Take 10 films with (101) faces. Their work function and density of states near the Fermi level were worked out with PBE in CP2K 2026.2, and that is what the table shows. The crystal structures were relaxed beforehand with PBEsol, and these calculations start from those structures.

| crystal | crystal structure | film | work function (eV) | DOS within 0.2 eV of the Fermi level (states/eV per atom) |
|---|---|---|---|---|
| CoMo2(101) | I4/mcm | 9.2 Å | 3.74 | 1.217 |
| CoSn2(101) | I4/mcm | 4.1 Å | 4.40 | 1.030 |
| BaCo2As2(101) | I4/mmm | 11.0 Å | 3.96 | 0.808 |
| MnSn2(101) | I4/mcm | 6.2 Å | 4.30 | 0.682 |
| Ni2B(101) | I4/mcm | 8.0 Å | 4.88 | 0.620 |
| PtPb4(101) | P4/nbm | 8.9 Å | 3.84 | 0.516 |
| BaNi2As2(101) | I4/mmm | 3.8 Å | 4.31 | 0.426 |
| NiRuSi4(101) | P4/mmm | 6.4 Å | 5.16 | 0.423 |
| WMoSi4(101) | P4/mmm | 11.9 Å | 5.12 | 0.419 |
| CoNiSi4(101) | P4/mmm | 12.3 Å | 4.95 | 0.263 |

Of all the crystals here, the work function is largest for NiRuSi4(101) (5.16 eV) and smallest for CoMo2(101) (3.74 eV). If you sort by work function, the densities of states near the Fermi level tend to drop as you go, so a larger work function mostly goes with a lower density of states near the Fermi level. The tendency does not hold for every pair. CoSn2(101) has the larger work function (4.40 eV against 3.84 eV for PtPb4(101)), yet its density of states near the Fermi level of 1.030 states/eV per atom is higher than that of PtPb4(101), at 0.516 states/eV per atom. Averaged over the 3 crystals that contain silicon, the work function is 5.08 eV. For the remaining ones it is 4.20 eV.